# Films that contain magnesium: computed minimum direct gap, mean nearest-neighbour distance, surface energy and ionisation energy

For 13 films that contain magnesium, the minimum direct gap, mean nearest-neighbour distance, surface energy and ionisation energy were calculated with HSE06 using the unnamed plane-wave code, and the results are collected in the following table.

```
crystal           crystal structure    film  minimum direct gap (eV)  mean nearest-neighbour distance (Å)  surface energy (J/m²)  ionisation energy (eV)
MgTiO3(11-20)                   R3c   7.6 Å                    4.835                                1.864                   1.42                   8.018
MgGeO3(10-11)                   R-3  12.3 Å                    4.298                                1.858                   1.69                   7.056
Mg2ZnSe2S(100)               Cmc2_1  18.5 Å                    3.580                                2.435                   0.48                   6.687
Mg2CdSe3(010)                    Cc  12.7 Å                    3.077                                2.553                   0.41                   6.737
Mg2Zn2HgSe5(100)              I-4m2   4.1 Å                    2.685                                2.443                   0.29                   6.115
Mg2AlAgS4(100)                I-42m   5.7 Å                    2.654                                2.279                   0.84                   6.772
Mg6Se5S(010)                   C2/m  17.2 Å                    2.055                                2.626                   0.74                   5.492
Mg2SbN3(110)                 Cmc2_1   5.1 Å                    1.932                                1.955                   1.79                   5.827
BaMg2As2(11-20)               P-3m1   8.9 Å                    1.902                                2.750                   0.70                   4.409
Mg3N2(10-10)               P6_3/mmc   6.0 Å                    1.368                                2.026                   1.33                   3.917
MgZn2P2(11-20)                P-3m1   5.9 Å                    1.325                                2.446                   0.88                   5.309
MgZn2N2(10-11)                P-3m1  10.2 Å                    1.216                                2.052                   1.01                   4.197
MgAg2GeTe4(100)               I-42m  15.8 Å                    0.786                                2.647                   0.42                   6.045
```

In most cases, a crystal with a larger mean nearest-neighbour distance has a lower surface energy. Against this trend, BaMg2As2(11-20) has a larger mean nearest-neighbour distance than Mg2Zn2HgSe5(100) (2.750 Å and 2.443 Å), but a surface energy that is higher, 0.70 J/m² as opposed to 0.29 J/m². Averaged over the 4 crystals that contain selenium, the surface energy is 0.48 J/m². For the remaining crystals the mean is 1.12 J/m².